Results for point defects in crystals that contain tungsten: defect formation energy and density of states near the Fermi level

The table lists the defect formation energy and density of states near the Fermi level of 15 point defects in crystals that contain tungsten, calculated with PBE+D3(BJ) in GPAW.

<table>
<tr><th>crystal</th><th>crystal structure</th><th>defect</th><th>defect formation energy (eV)</th><th>DOS within 0.4 eV of the Fermi level (states/eV per atom)</th></tr>
<tr><td>TaWSe3S</td><td>P3m1</td><td>Se interstitial, cell of 25 atoms</td><td>2.383</td><td>0.158</td></tr>
<tr><td>Nb2W2Se3S5</td><td>P3m1</td><td>S vacancy (site 5 of 5), cell of 35 atoms</td><td>3.876</td><td>0.408</td></tr>
<tr><td>NbWTeS3</td><td>P3m1</td><td>W vacancy, cell of 23 atoms</td><td>6.059</td><td>0.806</td></tr>
<tr><td>NbW3Se4S4</td><td>Pm</td><td>Se-on-W antisite (next to 2 S and 4 Se), cell of 24 atoms</td><td>5.045</td><td>0.398</td></tr>
<tr><td>TaW3Se4S4</td><td>P3m1</td><td>S-on-W antisite (site 3 of 3), cell of 36 atoms</td><td>4.731</td><td>0.280</td></tr>
<tr><td>TaWTeSe3</td><td>P3m1</td><td>W vacancy, cell of 23 atoms</td><td>4.530</td><td>0.803</td></tr>
<tr><td>NbW2MoS8</td><td>P3m1</td><td>S vacancy (site 7 of 8), cell of 35 atoms</td><td>3.619</td><td>0.204</td></tr>
<tr><td>TaW3Se8</td><td>Pmm2</td><td>W interstitial, cell of 25 atoms</td><td>2.760</td><td>0.237</td></tr>
<tr><td>NbWMo2S8</td><td>Pmm2</td><td>S-on-Mo antisite (site 1 of 2), cell of 24 atoms</td><td>5.618</td><td>0.383</td></tr>
<tr><td>WMo3Te5Se3</td><td>Pm</td><td>Se vacancy (next to 2 Mo and 1 W), cell of 23 atoms</td><td>2.561</td><td>0.376</td></tr>
<tr><td>NbWSe2S2</td><td>P-6m2</td><td>S-on-Se antisite, cell of 24 atoms</td><td>-0.623</td><td>0.386</td></tr>
<tr><td>TaWMo2Se8</td><td>P-6m2</td><td>W-on-Mo antisite, cell of 36 atoms</td><td>0.347</td><td>0.204</td></tr>
<tr><td>NbW2MoSe8</td><td>Pmm2</td><td>Se vacancy (next to 2 Nb and 1 W), cell of 23 atoms</td><td>2.748</td><td>0.194</td></tr>
<tr><td>NbWS4</td><td>R3m</td><td>S-on-W antisite, cell of 24 atoms</td><td>5.839</td><td>0.518</td></tr>
<tr><td>TaWS4</td><td>P-6m2</td><td>W vacancy, cell of 23 atoms</td><td>6.338</td><td>0.636</td></tr>
</table>

The largest and smallest values of density of states near the Fermi level are found for the W vacancy in NbWTeS3 (0.806 states/eV per atom) and the Se interstitial in TaWSe3S (0.158 states/eV per atom) respectively. Ranked by density of states near the Fermi level, the crystals largely follow the same ranking in defect formation energy, but the match is not exact. Compare the S-on-Se antisite in NbWSe2S2 and the S vacancy in NbW2MoS8: the density of states near the Fermi level is 0.386 states/eV per atom for the S-on-Se antisite in NbWSe2S2 and 0.204 states/eV per atom for the S vacancy in NbW2MoS8, so the S-on-Se antisite in NbWSe2S2 has the higher density of states near the Fermi level. Its defect formation energy is nevertheless lower, at -0.623 eV against 3.619 eV. Averaged over the 3 crystals that contain tellurium, the density of states near the Fermi level is 0.662 states/eV per atom. For the rest of the table the mean is 0.334 states/eV per atom. The defects are neutral, and their energies are for atoms exchanged with the pure elements.